## Ionisation energy, mean nearest-neighbour distance and minimum direct gap for a set of films that contain tin

For 16 films that contain tin, the ionisation energy, mean nearest-neighbour distance and minimum direct gap were calculated with r2SCAN using the unnamed code. The values are given below.

\begin{tabular}{lrrrrr}
\hline
crystal & crystal structure & film & ionisation energy (eV) & mean nearest-neighbour distance (Å) & minimum direct gap (eV) \\
\hline
Li2SnF6(10-10) & P-31m & 17.5 Å & 9.3 & 1.96 & 6.407 \\
ZnSnF6(10-10) & R-3 & 7.6 Å & 8.8 & 1.93 & 2.997 \\
SnSiO4(010) & Cmmm & 15.9 Å & 7.4 & 1.84 & 2.305 \\
Sr2TiSnO6(100) & I4/m & 8.5 Å & 6.5 & 2.04 & 3.011 \\
SrSnS3(010) & Pnma & 5.8 Å & 6.4 & 2.53 & 2.039 \\
Si3SnCl(100) & – & 13 Å, H-capped, Cl at the surface & 6.0 & 2.30 & 1.013 \\
BeAg2SnS4(100) & I-4 & 5.6 Å & 5.8 & 2.21 & 2.398 \\
Sr2HfSnO6(100) & I4/m & 5.8 Å & 5.6 & 2.08 & 3.673 \\
Zn2GeSnAs4(100) & I-4 & 14.4 Å & 5.2 & 2.45 & 0.762 \\
BeSnAs2(110) & I-42d & 15.8 Å & 5.1 & 2.34 & 0.962 \\
Ba2Sn3O8(110) & C2/m & 5.7 Å & 5.0 & 2.11 & 2.701 \\
Si3Ge2SnC2(11-20) & P3m1 & 7.2 Å & 5.0 & 2.07 & 0.547 \\
GeSn4Te4Se(11-20) & R3m & 6.5 Å & 4.8 & 2.77 & 0.794 \\
SnPbTeS(11-20) & R3m & 6.6 Å & 4.5 & 2.72 & 0.770 \\
GeSn4Te5(100) & I4 & 14.7 Å & 4.5 & 2.90 & 0.810 \\
NaSnP(11-20) & P6\_3mc & 3.9 Å & 3.9 & 2.59 & 0.995 \\
\hline
\end{tabular}

Where a crystal has a higher ionisation energy than another, its mean nearest-neighbour distance is in most cases smaller. A counterexample is given by SrSnS3(010) and Si3Ge2SnC2(11-20). Although SrSnS3(010) has the higher ionisation energy (6.4 eV against 5.0 eV), a larger mean nearest-neighbour distance is obtained for it (2.53 Å against 2.07 Å).

The largest mean nearest-neighbour distance in the table is found for GeSn4Te5(100) (2.90 Å), and the smallest mean nearest-neighbour distance for SnSiO4(010) (1.84 Å). The mean nearest-neighbour distance of Sr2TiSnO6(100) (2.04 Å) and that of SrSnS3(010) (2.53 Å) differ clearly, even though their ionisation energy is almost the same (6.5 eV and 6.4 eV).